### Calculated change in volume per atom, distance to the site's neighbours and substitution energy for point defects in crystals that contain indium

MACE was used with MACE-MPA-0 for all entries. The table holds change in volume per atom, distance to the site's neighbours and substitution energy. It covers 12 point defects in crystals that contain indium.

| crystal | crystal structure | defect | change in volume (%) | mean distance to neighbours (Å) | substitution energy (eV) |
|---|---|---|---|---|---|
| InN | zinc blende | Ge-doped, cell of 32 atoms | -2.3 | 1.923 | -0.32 |
| Ti2InN | P6_3/mmc | O-doped, cell of 32 atoms | 0.1 | 2.138 | -0.93 |
| GaIn5N6 | P31m | Mg-doped, cell of 36 atoms | -0.6 | 2.163 | -1.41 |
| Ti2InN3 | P-3m1 | O-doped, cell of 24 atoms | 0.4 | 2.300 | -2.40 |
| Sc3InN4 | P4/mmm | Pb-doped, cell of 32 atoms | 1.5 | 2.359 | 2.08 |
| In2Si2O7 | C2/m | Hg-doped, cell of 33 atoms | 1.8 | 2.399 | 4.23 |
| ScInO3 | R32 | Hg-doped, cell of 40 atoms | 1.3 | 2.423 | 3.87 |
| ScGa2InO6 | R3 | Hg-doped, cell of 40 atoms | 1.0 | 2.456 | 3.80 |
| Ga2InSbAs2 | Imm2 | Zn-doped, −1% biaxial strain in the (001) plane, cell of 30 atoms | -0.1 | 2.520 | 0.02 |
| LaInCu2O4 | C2/m | Hg-doped, cell of 32 atoms | 2.2 | 2.594 | 2.64 |
| In2Ag2Se3S | C2 | Sb-doped, cell of 32 atoms | 1.8 | 2.744 | 1.12 |
| AlGaInAs3 | Pm | Pb-doped, cell of 24 atoms | 3.3 | 2.749 | 1.49 |

Pb-doped AlGaInAs3 has the largest distance to the site's neighbours in the table, at 2.749 Å. Ge-doped InN has the smallest, at 1.923 Å. The change in volume per atom and the distance to the site's neighbours tend to rise together. A larger change in volume per atom usually comes with a larger distance to the site's neighbours. Some crystals may not follow. An exception is Pb-doped Sc3InN4 compared with Zn-doped Ga2InSbAs2. Its change in volume per atom is larger: 1.5 % versus -0.1 %. Its distance to the site's neighbours is smaller: 2.359 Å versus 2.520 Å. A further exception follows. For Hg-doped In2Si2O7, the change in volume per atom is 1.8 %. For Hg-doped ScGa2InO6, it is 1.0 %. So Hg-doped In2Si2O7 has the larger change in volume per atom. But the distance to the site's neighbours of Hg-doped In2Si2O7 is smaller, at 2.399 Å against 2.456 Å for Hg-doped ScGa2InO6. Group the crystals by whether they contain nitrogen. The 5 that do average 2.177 Å in distance to the site's neighbours. The others average 2.555 Å.

The defects are neutral. Their energies refer to atoms exchanged with the pure elements.